Crystals of space group P6/mmm, computed formation energy, density and volume per atom

The table lists formation energy, density and volume per atom for 12 crystals of space group P6/mmm. All values were calculated with PET-OMat-S in UPET 0.3.1.

| crystal | formation energy (eV/atom) | density (g/cm³) | volume per atom (Å³) |
|---|---|---|---|
| HfB2 | −1.00 | 11.129 | 10.0 |
| FeSi | −0.31 | 5.340 | 13.0 |
| LuMn6Ge2Sn4 | −0.24 | 8.746 | 16.4 |
| Pd6MoSi6 | −0.26 | 7.627 | 15.1 |
| FeGe | −0.14 | 7.405 | 14.4 |
| BaTiIr6Si4 | −0.51 | 11.960 | 16.8 |
| LuRe6Sn6 | 0.25 | 13.426 | 19.1 |
| GdNi5 | −0.30 | 9.152 | 13.6 |
| MnB2 | −0.28 | 5.616 | 7.5 |
| LuPt5 | −0.65 | 17.528 | 18.2 |
| LiC6 | −0.15 | 2.164 | 8.7 |
| FeSn | 0.00 | 7.989 | 18.1 |

The volume per atom is largest for LuRe6Sn6 (19.1 Å³) and smallest for MnB2 (7.5 Å³). Where the density is higher, the volume per atom is mostly larger too.

HfB2 and Pd6MoSi6 break the trend. The density is higher for HfB2 (11.129 g/cm³) than for Pd6MoSi6 (7.627 g/cm³). The volume per atom is smaller for HfB2 (10.0 Å³) than for Pd6MoSi6 (15.1 Å³). Mean atomic mass (u) divided by volume per atom (Å³) gives the density. A factor of 1.6605 turns this into g/cm³.